For 17 crystals of space group R3m, the effective electron mass, band gap and volume per atom were calculated in CP2K at the LDA level and are listed in the table. LDA tends to give band gaps below the measured values.

```
crystal       electron mass (mₑ)  band gap (eV)  volume per atom (Å³)
Mg2Zn3Se5                   0.11          1.416                 23.36
ScBi2SbS6                   0.30          0.568                 22.93
Sc2TeSeS                    0.68          0.794                 23.79
MnCdTeSe                    0.69          0.302                 28.24
ScAlSb2O6                   0.45          2.801                 12.39
InPO3                       0.19          1.031                 11.38
Y3InSe3S3                   0.50          1.286                 24.48
Sn4Se3S5                    0.31          0.384                 23.61
In2SeS                      0.08          0.356                 26.62
MoAsF                       0.83          1.153                 15.33
MgAlGa3CdSe8                0.07          0.482                 22.44
B4AsP3                      0.30          1.056                 11.78
ScAsTe2Se                   0.57          0.330                 25.24
ScSb3Te2Se4                 0.33          0.475                 26.76
MgZn4CdS6                   0.16          1.522                 20.16
CdPbSeS                     0.25          0.366                 23.37
B5P3N2                      0.41          0.537                  9.11
```

No clear trend connects the volume per atom with the effective electron mass here. The effective electron mass is largest for MoAsF and smallest for MgAlGa3CdSe8, with values of 0.83 mₑ and 0.07 mₑ.

Sc2TeSeS and CdPbSeS have nearly the same volume per atom (23.79 Å³ and 23.37 Å³) but clearly different effective electron masses (0.68 mₑ and 0.25 mₑ). Crystals that contain magnesium (3 of them) average 0.11 mₑ in effective electron mass, compared with 0.42 mₑ for the remaining entries.